## Calculated distance to the site's neighbours, substitution energy and change in volume per atom of point defects in crystals that contain tin

Each of the 11 point defects in crystals that contain tin in the table was calculated with MACE-MPA-0 using MACE 0.3.16, and the columns give their distance to the site's neighbours, substitution energy and change in volume per atom.

\begin{tabular}{lrrrrr}
\hline
crystal & crystal structure & defect & mean distance to neighbours (Å) & substitution energy (eV) & change in volume (\%) \\
\hline
Si7Sn & P-43m & Ga-doped, cell of 32 atoms & 2.3878 & -0.387 & -1.5 \\
IrSn2 & fluorite & Co-doped, cell of 24 atoms & 2.6968 & 0.704 & -1.4 \\
CuSn & NiAs type & Al-doped, cell of 32 atoms & 2.6491 & 0.091 & -1.3 \\
Ge7Sn & Pmm2 & As-doped, cell of 32 atoms & 2.5458 & -0.064 & -1.3 \\
Ti2SnC & P6\_3/mmc & Ga-doped, cell of 32 atoms & 3.0419 & -0.133 & -1.1 \\
La3Co4Sn13 & Pm-3n & Al-doped, cell of 40 atoms & 3.2315 & 0.471 & -0.8 \\
Si4Ge3Sn & Cm & Sb-doped, cell of 32 atoms & 2.6257 & 0.140 & -0.2 \\
MgCu4Sn & F-43m & Ga-doped, cell of 24 atoms & 2.9746 & 0.789 & -0.1 \\
Si2SnO6 & C2 & In-doped, cell of 36 atoms & 2.0473 & 1.582 & 0.0 \\
In4SnS8 & R3m & Sb-doped, cell of 26 atoms & 2.9053 & 1.387 & 1.6 \\
Si3Ge4Sn2C & Imm2 & In-doped, cell of 30 atoms & 2.6052 & 0.487 & 2.2 \\
\hline
\end{tabular}

Of the crystals listed, Al-doped La3Co4Sn13 has the largest distance to the site's neighbours, 3.2315 Å, and In-doped Si2SnO6 the smallest, 2.0473 Å. No clear trend links the distance to the site's neighbours to the change in volume per atom among the entries listed. Among the entries, 4 crystals contain silicon. Their distance to the site's neighbours averages 2.4165 Å, while the others average 2.8636 Å. With 2.6257 Å and 2.6052 Å, Sb-doped Si4Ge3Sn and In-doped Si3Ge4Sn2C are close in distance to the site's neighbours, yet their change in volume per atom is -0.2 % and 2.2 % respectively. All defects are taken to be neutral. Their energies are given for atoms exchanged with the pure elements.